# Volume per atom and band gap of crystals that contain indium

The volume per atom and band gap shown here for 10 crystals that contain indium are calculated values. The unnamed code was used, with r2SCAN as the method. The mean atomic mass column is obtained from the formula alone, not from the calculations.

| crystal | structure | mean atomic mass (u) | volume per atom (Å³) | band gap (eV) |
|---|---|---|---|---|
| Sc4GaInN6 | Cmmm | 37.4 | 11.3 | 0.9 |
| LiLaGa5In | P4/mmm | 76.2 | 20.2 | 0.0 |
| Al2In2P3N | P3m1 | 48.8 | 20.5 | 0.0 |
| Ga2In5Sb7 | R3m | 111.8 | 33.4 | 0.0 |
| GaInAsP | P3m1 | 72.6 | 24.2 | 0.3 |
| In2NiCuAgPd3 | Pm | 97.4 | 15.4 | 0.0 |
| AlGaIn2N4 | Pm | 47.8 | 13.1 | 1.3 |
| In3Rh2 | P-3m1 | 110.1 | 19.2 | 0.0 |
| Al2GaInN4 | I-4 | 36.8 | 11.8 | 2.6 |
| La12Mg2InPb | P1 | 127.3 | 33.9 | 0.0 |

When the crystals are compared by mean atomic mass, those with the higher values are mostly found to have a larger volume per atom too. This does not hold for every pair. In2NiCuAgPd3 has a higher mean atomic mass than Al2In2P3N (97.4 u against 48.8 u), but a smaller volume per atom (15.4 Å³ against 20.5 Å³).